This table gives calculated values of densities of states near the Fermi level for 12 crystals of space group P6_3/mmc. The calculations were done with LDA in SIESTA 5.4.2. The crystal structures used here had already been relaxed with PBEsol, which is a different method. The mean atomic mass is included for comparison. It follows from the formula rather than from the calculations.

| crystal | mean atomic mass (u) | DOS within 0.2 eV of the Fermi level (states/eV per atom) |
|---|---|---|
| Ca2Ge | 50.93 | 0.09 |
| CaIn2 | 89.91 | 0.17 |
| Hf2CS | 100.26 | 0.17 |
| InAgAu | 139.89 | 0.23 |
| Ti2CS | 34.95 | 0.25 |
| Pt2Sn3 | 149.26 | 0.33 |
| BaNiS3 | 58.44 | 0.37 |
| Nb2CS | 57.47 | 0.41 |
| Pt2Ge | 154.26 | 0.54 |
| Ti2TaC2 | 60.14 | 0.63 |
| Zr2AgC | 75.58 | 0.81 |
| Re2Si | 133.50 | 0.95 |

If you compare the mean atomic mass with the density of states near the Fermi level, you will not find any clear pattern here.